## Calculated band gaps for crystals of space group Fm-3m

In the following table, 8 crystals of space group Fm-3m are compared by their band gaps. These values come from calculations with revTPSS in VASP. For the relaxation of the crystal structures, PBEsol was used, a different method from the one behind these values. The mean atomic mass does not come from the calculations, since it is fixed by the chemical formula.

| crystal | mean atomic mass (u) | band gap (eV) |
|---|---|---|
| Sr2TiPbO6 | 53 | 2.124 |
| Sr2TiSnO6 | 44 | 3.310 |
| Ba2NiMoSe6 | 90 | 0.000 |
| Zn7Mo | 69 | 0.000 |
| Hg7Mo | 188 | 0.000 |
| Cs2TiCl6 | 58 | 2.409 |
| Ba2NiMoO6 | 53 | 1.323 |
| Tl2HgBiF6 | 93 | 0.000 |

If the table is split, the 3 crystals that contain titanium give a mean band gap of 2.614 eV, and the remaining crystals give 0.265 eV. Crystals with a higher mean atomic mass mostly have a smaller band gap, although this is a tendency and not a strict rule. Cs2TiCl6 departs from this tendency: its mean atomic mass is higher than that of Ba2NiMoO6 (58 u against 53 u), yet its band gap is larger (2.409 eV against 1.323 eV).